This table gives calculated values of the density, formation energy and maximum zone-centre phonon frequency without LO shift for 9 crystals of space group F-43m. The calculations were carried out with SevenNet-0 in SevenNet 0.13.0.

```
crystal     density (g/cm³)  formation energy (eV/atom)  max. phonon at Γ, no LO shift (cm⁻¹)
AlAgRhRu              9.346                     -0.0695                                 221.1
TiNbRuMo              8.841                     -0.4266                                 147.6
AlCoAgRu              8.455                      0.1950                                 232.0
SrZrSnPbO6            6.948                     -2.3442                                 779.5
CaNbSnPbO6            6.679                     -2.0268                                 755.2
TiAl2Ru               5.715                     -0.5632                                 298.8
BaCaMgTeO6            5.365                     -2.2726                                 744.8
MgSc4ZnO8             3.845                     -3.1304                                 595.6
MgSc2N2F2             3.120                     -2.2568                                 729.9
```

The maximum zone-centre phonon frequency without LO shift and the formation energy tend to move in opposite directions: most crystals with a higher maximum zone-centre phonon frequency without LO shift have a lower formation energy. The comparison of CaNbSnPbO6 with MgSc4ZnO8 runs against this pattern. Although CaNbSnPbO6 has a higher maximum zone-centre phonon frequency without LO shift (755.2 cm⁻¹ versus 595.6 cm⁻¹), its formation energy of -2.0268 eV/atom is higher than that of MgSc4ZnO8 (-3.1304 eV/atom). Not all of these crystals are necessarily obtainable in practice, since calculations like these cannot show that, and some exist only on paper.